Table of defect formation energy, gap between filled and empty levels and maximum shift of a host atom for point defects in crystals that contain indium

The following table gives calculated values for 7 point defects in crystals that contain indium: the defect formation energy, gap between filled and empty levels and maximum shift of a host atom, obtained with r2SCAN in VASP.

```
crystal,crystal structure,defect,defect formation energy (eV),gap between filled and empty levels (eV),max. shift of a host atom (Å)
AlGaIn2P4,R3m,"Ga-on-In antisite (site 2 of 2), cell of 32 atoms",-0.3,1.27,0.15
GaIn2P3,Imm2,"In-on-Ga antisite, cell of 30 atoms",0.3,1.33,0.15
AlIn4As4P,Cm,"Ar interstitial, cell of 31 atoms",3.4,0.63,0.23
Ga3InSb4,P-4m2,"Sb-on-Ga antisite (site 1 of 2), cell of 32 atoms",1.9,0.00,0.28
In2CdSe4,I-4,"Cd interstitial, cell of 36 atoms",1.6,0.00,0.30
AlInSbP,Pmm2,"In-on-Sb antisite, cell of 32 atoms",1.6,0.13,0.41
In5Sb2P3,R3m,"P vacancy (site 3 of 3), cell of 29 atoms",2.8,0.00,0.52
```

Among the crystals, 3 contain antimony. Their mean gap between filled and empty levels is 0.04 eV, while the other crystals have a mean of 0.81 eV. As a tendency, a larger gap between filled and empty levels goes with a smaller maximum shift of a host atom. A few crystals may depart from it. Not every pair follows the tendency. The In-on-Sb antisite in AlInSbP has the larger gap between filled and empty levels (0.13 eV, compared with 0.00 eV for the Sb-on-Ga antisite in Ga3InSb4), yet its maximum shift of a host atom is larger (0.41 Å, compared with 0.28 Å). The defects are neutral, and their energies are for atoms exchanged with the pure elements.